# Data set: band gaps of crystals of space group Cmmm

We calculate the band gaps of 6 crystals of space group Cmmm with PBEsol, running Quantum ESPRESSO, and collect the results in this table. We take the crystal structures from relaxations carried out with PBE. The mean atomic mass does not come from the calculations. It follows directly from the formula.

```
crystal  band gap (eV)  mean atomic mass (u)
TiTa3             0.00                 147.7
ZrHf3N4           0.00                  85.3
RuPbO4            0.00                  62.0
TiGeO4            1.16                  30.7
ZrSiO4            1.33                  30.6
TiSiO4            1.04                  23.3
```

As a rule, though not without exceptions, the mean atomic mass is lower where the band gap is larger. The tendency does not hold for TiGeO4 and TiSiO4. Although TiGeO4 has a larger band gap (1.16 eV, against 1.04 eV for TiSiO4), its mean atomic mass of 30.7 u is higher than the 23.3 u of TiSiO4.